## Poisson's ratio and elastic constant C33 across a set of crystals of space group R-3m that contain tin

For 11 crystals of space group R-3m that contain tin, the table gives the Poisson's ratio and elastic constant C33 obtained from MACE-MPA-0 calculations in MACE 0.3.16.

```
crystal     Poisson's ratio  C33 (GPa)
Zr5SnN8              0.3385     225.49
CaLi4ZnSn2           0.3335      55.50
Si3Sn                0.3121     113.27
Sn2SeO3              0.2958     151.83
Sn5Te2Se3            0.2939      54.91
HfSn3Te8             0.2896      38.37
SnPb4Te3S2           0.2822      54.35
TiSn3S8              0.2670      88.07
HfSn3Se8             0.2588      55.85
CaLi4HgSn2           0.2288      52.21
RbKSn2O3             0.1953      27.52
```

The Poisson's ratio and the elastic constant C33 tend to rise together: crystals with a higher Poisson's ratio mostly show a higher elastic constant C33. With a Poisson's ratio of 0.2939, Sn5Te2Se3 exceeds TiSn3S8 (0.2670) in this respect, yet the elastic constant C33 of Sn5Te2Se3, 54.91 GPa, is lower than that of TiSn3S8, 88.07 GPa. Although the Poisson's ratio of Zr5SnN8 (0.3385) is close to that of CaLi4ZnSn2 (0.3335), the elastic constants C33 are clearly apart, 225.49 GPa and 55.50 GPa.